Results for crystals that contain tantalum: maximum zone-centre phonon frequency without LO shift, density and mean nearest-neighbour distance

This table holds calculated maximum zone-centre phonon frequency without LO shift, density and mean nearest-neighbour distance for 15 crystals that contain tantalum. The calculations used PET-OMat-S and were run in UPET. I did not calculate the mean atomic mass. It comes directly from the chemical formula.

| crystal | structure | mean atomic mass (u) | max. phonon at Γ, no LO shift (cm⁻¹) | density (g/cm³) | mean nearest-neighbour distance (Å) |
|---|---|---|---|---|---|
| HfTaGe | I4/mmm | 144 | 228.2 | 12.989 | 2.753 |
| TaNbCo4 | R-3m | 85 | 356.7 | 11.162 | 2.510 |
| TaMnP | P4/nmm | 89 | 393.4 | 11.114 | 2.428 |
| TaW7N8 | Fmm2 | 99 | 591.1 | 15.693 | 2.206 |
| TaCo2O4 | Imma | 52 | 609.2 | 7.410 | 2.008 |
| TaSnPbC | P3m1 | 130 | 636.3 | 9.977 | 2.328 |
| TaNb3C4 | Cmmm | 63 | 642.2 | 9.259 | 2.240 |
| TaMo3CN | Cm | 82 | 644.3 | 10.834 | 2.123 |
| Ta2NbCN2 | P-6m2 | 82 | 656.2 | 12.235 | 2.246 |
| Ta4VC5 | Immm | 83 | 674.6 | 12.757 | 2.193 |
| TaNb2VO8 | Cmm2 | 45 | 711.2 | 6.233 | 2.020 |
| CsLaTaFeO6 | F-43m | 60 | 764.8 | 7.418 | 2.190 |
| Ba2ScTaO6 | Fm-3m | 60 | 778.6 | 6.892 | 2.214 |
| TaBiSb2O10 | Amm2 | 57 | 898.4 | 5.290 | 1.931 |
| Li2TaPO6 | R3 | 32 | 904.1 | 5.877 | 1.804 |

At the top of the maximum zone-centre phonon frequency without LO shift range is Li2TaPO6 with 904.1 cm⁻¹, and at the bottom is HfTaGe with 228.2 cm⁻¹. Where the maximum zone-centre phonon frequency without LO shift is higher, the mean atomic mass is mostly lower. An exception to this is Ta4VC5. Its maximum zone-centre phonon frequency without LO shift (674.6 cm⁻¹) is higher than that of TaCo2O4 (609.2 cm⁻¹), yet its mean atomic mass (83 u) is higher than the 52 u of TaCo2O4. A pair with almost equal maximum zone-centre phonon frequency without LO shift is TaSnPbC and TaMo3CN, at 636.3 cm⁻¹ and 644.3 cm⁻¹. Their mean atomic mass differs clearly, at 130 u and 82 u. The 6 crystals that contain oxygen have a mean maximum zone-centre phonon frequency without LO shift of 777.7 cm⁻¹, the others a mean of 535.9 cm⁻¹.